### Density and lattice parameter a of crystals with the zinc-blende structure

The following table collects density and lattice parameter a for 7 crystals with the zinc-blende structure. These are calculated values, obtained with PBE+SOC using VASP. The mean atomic mass in the table is not a result of the calculations. It follows directly from the formula.

| crystal | density (g/cm³) | mean atomic mass (u) | a (Å) |
|---|---|---|---|
| BAs | 5.095 | 42.87 | 4.8164 |
| GaP | 4.008 | 50.35 | 5.5058 |
| NbP | 4.722 | 61.94 | 5.5856 |
| CdS | 4.587 | 72.23 | 5.9362 |
| InAs | 5.315 | 94.87 | 6.1898 |
| CdSe | 5.320 | 95.69 | 6.2054 |
| HgS | 7.205 | 116.33 | 5.9863 |

Crystals with a larger lattice parameter a tend to have a higher mean atomic mass as well. InAs and HgS are one example that goes against this tendency. InAs has the larger lattice parameter a (6.1898 Å against 5.9863 Å), but its mean atomic mass is lower: 94.87 u against 116.33 u. The lattice parameter a ranges from 4.8164 Å for BAs to 6.2054 Å for CdSe.